Lattice parameter a and formation energy of crystals of space group P3m1 that contain sulfur

The table below lists the lattice parameter a and formation energy of 14 crystals of space group P3m1 that contain sulfur, as calculated with rev-vdW-DF2 in VASP 6.6.1.

| crystal | a (Å) | formation energy (eV/atom) |
|---|---|---|
| WSnTe2S2 | 3.2459 | -0.252 |
| Ag2SnPbS5 | 3.8340 | -0.260 |
| Ge2SbAsS5 | 3.7912 | -0.306 |
| Pt4Se7S | 3.7604 | -0.384 |
| ReMoSn2S8 | 3.4096 | -0.392 |
| In4TeSe2S | 4.0910 | -0.440 |
| Pt2Sn2SeS7 | 3.6484 | -0.457 |
| Ga4TeSe2S | 3.8295 | -0.511 |
| Zn2GeS3 | 3.8258 | -0.597 |
| ZnPbS2 | 3.9124 | -0.611 |
| TiW2Se3S3 | 3.3196 | -0.754 |
| TiPtSe2S2 | 3.5604 | -0.840 |
| ZrNbVS6 | 3.4284 | -1.249 |
| Hf4Te2SeS5 | 3.5994 | -1.258 |

The values of the lattice parameter a and of the formation energy appear largely unrelated in the present selection.